For each of 10 crystals that contain silicon, the elastic constant C44, shear modulus and elastic constant C12 were calculated with SevenNet-l3i5, using SevenNet, and are entered in the table. These calculations do not show whether all of these crystals can be made. Some exist only on paper.

\begin{tabular}{lrrr}
\hline
crystal & C44 (GPa) & shear modulus (GPa) & C12 (GPa) \\
\hline
Si3N4 (P6\_3/m) & 97.89 & 114.7 & 179.0 \\
La2ZnSiO6 (P4/mmm) & 61.79 & 77.2 & 145.3 \\
TiNbSiC (R3m) & 79.31 & 68.8 & 89.2 \\
Ta6AlSi (Pm-3) & 54.47 & 68.7 & 111.2 \\
ZrSi7C8 (R3m) & 13.10 & 55.1 & 121.4 \\
Zr4SiO10 (R-3m) & 142.61 & 53.5 & 203.0 \\
LaTaSiGeO8 (I-4m2) & 6.68 & 30.9 & 55.7 \\
Si2Ge3Sn (I-4m2) & 30.41 & 28.1 & 44.5 \\
FePdSi4 (R-3m) & 37.46 & 17.4 & 136.4 \\
SiGe2Sn3 (P3m1) & 14.82 & 16.5 & 41.5 \\
\hline
\end{tabular}

The elastic constant C44 broadly follows the elastic constant C12: a higher elastic constant C12 usually comes with a higher elastic constant C44. FePdSi4 goes against this: its elastic constant C12 is higher than that of TiNbSiC (136.4 GPa against 89.2 GPa), yet its elastic constant C44 of 37.46 GPa is lower than the 79.31 GPa of TiNbSiC. Range of elastic constant C12: from 41.5 GPa for SiGe2Sn3 up to 203.0 GPa for Zr4SiO10. Mean elastic constant C12: 47.2 GPa for the 3 crystals that contain germanium, 140.8 GPa for the rest.